Results for crystals that contain silicon: volume per atom, density and Young's modulus

Calculations with PET-OMAD-S in UPET provide the volume per atom, density and Young's modulus of 16 crystals that contain silicon, which are set out in the table below.

| crystal | volume per atom (Å³) | density (g/cm³) | Young's modulus (GPa) |
|---|---|---|---|
| Si3GeO8 (Immm) | 8.2 | 4.8 | 451.6 |
| Ti3NbSi2Ge2 (Pmmm) | 15.2 | 6.0 | 118.0 |
| HfSi5C6 (R3) | 11.1 | 4.9 | 302.7 |
| W4Si3Ge5 (Imm2) | 14.3 | 11.4 | 357.0 |
| HfTi2Ta2Si5 (R3m) | 16.7 | 7.7 | 124.3 |
| ZrSiN2 (P4/mmm) | 11.1 | 5.5 | 208.8 |
| HfTiTa2Si8 (Pm) | 14.7 | 7.6 | 210.4 |
| Si2GeC (P-4m2) | 15.0 | 3.9 | 163.5 |
| Si3C5 (P-43m) | 9.1 | 3.3 | 519.1 |
| TiSi2 (Fddd) | 13.8 | 4.2 | 245.2 |
| ZrPdSi2 (Pmn2_1) | 15.4 | 6.8 | 151.2 |
| SiGeSnN4 (Cc) | 11.9 | 5.5 | 191.3 |
| WSiN2 (P3m1) | 10.4 | 9.6 | 350.1 |
| Si2P2O (Cmc2_1) | 18.2 | 2.5 | 79.3 |
| Ti2GaSi (P6_3/mmc) | 16.5 | 4.9 | 60.8 |
| ZrPdSi (Pnma) | 16.1 | 7.8 | 218.8 |

The Young's modulus and the volume per atom tend to run in opposite directions here: a higher Young's modulus usually goes together with a smaller volume per atom. The comparison between W4Si3Ge5 and ZrSiN2 does not fit this picture. The Young's modulus of W4Si3Ge5 is 357.0 GPa, higher than the 208.8 GPa of ZrSiN2, but the volume per atom of W4Si3Ge5 is larger, at 14.3 Å³ compared with 11.1 Å³. Likewise, ZrPdSi has a higher Young's modulus than Si2GeC, with 218.8 GPa as opposed to 163.5 GPa, but its volume per atom is larger: 16.1 Å³ for ZrPdSi and 15.0 Å³ for Si2GeC.